Calculated density of states near the Fermi level and Fermi velocity of elemental crystals

The density of states near the Fermi level and Fermi velocity given here for 8 elemental crystals are calculated values, obtained with TPSS in Quantum ESPRESSO. Relaxation of the crystal structures had been carried out with PBE before these calculations.

| crystal | DOS within 0.2 eV of the Fermi level (states/eV per atom) | mean Fermi velocity (×10⁵ m/s) |
|---|---|---|
| Cu (fcc) | 0.304 | 10.920 |
| Au (hcp) | 0.304 | 12.960 |
| W (bcc) | 0.451 | 7.848 |
| Ru (hcp) | 0.837 | 6.312 |
| Fe (fcc) | 1.092 | 3.128 |
| Ni (fcc) | 1.628 | 2.845 |
| Ni (hcp) | 2.055 | 1.948 |
| Pd (fcc) | 2.195 | 2.800 |

The highest Fermi velocity in the table is found for Au (12.960 ×10⁵ m/s), the lowest for Ni (hcp) (1.948 ×10⁵ m/s). In most cases, the density of states near the Fermi level is lower where the Fermi velocity is higher. The tendency is not followed by Pd and Ni (hcp). Although the Fermi velocity of Pd is higher (2.800 ×10⁵ m/s against 1.948 ×10⁵ m/s), its density of states near the Fermi level is higher than that of Ni (hcp) (2.195 states/eV per atom against 2.055 states/eV per atom).